Crystals that contain oxygen: effective electron mass, net spin moment per atom and formation energy

The following table gives effective electron mass, net spin moment per atom and formation energy for 8 crystals that contain oxygen. These are calculated values, obtained with VASP at the r2SCAN level. The mean atomic mass is not a calculated result: it follows directly from the chemical formula.

<table>
<tr><th>crystal</th><th>structure</th><th>electron mass (mₑ)</th><th>net moment per atom (μB)</th><th>formation energy (eV/atom)</th><th>mean atomic mass (u)</th></tr>
<tr><td>LaMnSbO</td><td>P4/nmm</td><td>3.1</td><td>0.00</td><td>−2.062</td><td>83</td></tr>
<tr><td>MgCr4CoO8</td><td>F-43m</td><td>2.0</td><td>1.07</td><td>−2.376</td><td>30</td></tr>
<tr><td>Sr2NiSeO6</td><td>I4/m</td><td>1.0</td><td>0.20</td><td>−1.933</td><td>41</td></tr>
<tr><td>NaY2FeO6</td><td>R-3</td><td>1.9</td><td>0.30</td><td>−2.658</td><td>35</td></tr>
<tr><td>MgVO3</td><td>Cmcm</td><td>2.3</td><td>0.20</td><td>−2.856</td><td>25</td></tr>
<tr><td>ZnCuSn4O10</td><td>Amm2</td><td>0.3</td><td>0.06</td><td>−1.623</td><td>48</td></tr>
<tr><td>LaMnBiO</td><td>P4/nmm</td><td>2.2</td><td>0.00</td><td>−1.925</td><td>105</td></tr>
<tr><td>VCdO3</td><td>Cmcm</td><td>0.9</td><td>0.20</td><td>−2.120</td><td>42</td></tr>
</table>

Crystals whose net spin moment per atom is larger mostly show a lower mean atomic mass. This does not hold for every pair. NaY2FeO6 has the larger net spin moment per atom (0.30 μB against 0.20 μB for MgVO3), yet its mean atomic mass is higher: 35 u against 25 u.